The table below collects the minimum optical phonon frequency, density and formation energy for 15 crystals that contain gold, computed with PBE in VASP. Unlike the other columns, the mean atomic mass follows from the formula alone.

```
crystal      structure  min. optical phonon at Γ (cm⁻¹)  density (g/cm³)  mean atomic mass (u)  formation energy (eV/atom)
Rb3K3Au2O2       P-4m2                            25.66             4.04                 79.96                      -0.719
NaAuSe            Cmme                           -87.95             4.95                 99.64                      -0.532
LiAu2        CdI2 type                            34.52            13.43                133.63                      -0.339
Ag3AuCl4         P-43m                           -33.86             4.98                 82.80                      -0.317
K2AuBi           F-43m                           -31.21             6.67                121.04                      -0.220
Nb3Au            Pm-3n                            77.91            11.04                118.92                      -0.112
InCuAu2         P4/mmm                            41.06            13.55                143.08                      -0.080
Au3Pd       Cu3Au type                            86.53            16.79                174.33                      -0.076
CuAuSnBi          P3m1                            66.95            10.63                147.05                      -0.046
AuGe2SbTe5        P3m1                           -39.34             7.24                122.44                      -0.041
Ta3Au            Pm-3n                            70.92            17.09                184.95                      -0.040
CuAu2TeS3I          Cm                            11.62             5.82                101.02                      -0.005
Cd3Ni3Au2         Pmmm                            55.70            11.71                113.41                       0.006
Ag2AuBi          F-43m                            37.33            12.15                155.42                       0.094
Au2SiP2           Cmcm                           -93.00             8.06                 96.79                       0.121
```

Most of the time, the crystal with the higher minimum optical phonon frequency is also the one with the higher density. Not every pair fits. With 25.66 cm⁻¹, Rb3K3Au2O2 has a higher minimum optical phonon frequency than Au2SiP2 (-93.00 cm⁻¹), and still its density of 4.04 g/cm³ is lower than that of Au2SiP2, 8.06 g/cm³. Nothing in the table has a minimum optical phonon frequency above that of Au3Pd, 86.53 cm⁻¹, or below that of Au2SiP2, -93.00 cm⁻¹.

Here the method is PBE, which usually gives slightly larger volumes than measured and therefore slightly low densities. So look at the table of phonon frequencies here. Whenever you see a negative number, read it as an imaginary frequency. That tells us the structure isn't stable in this form. Here the calculations say nothing about whether each crystal can be made. Some of them exist only on paper.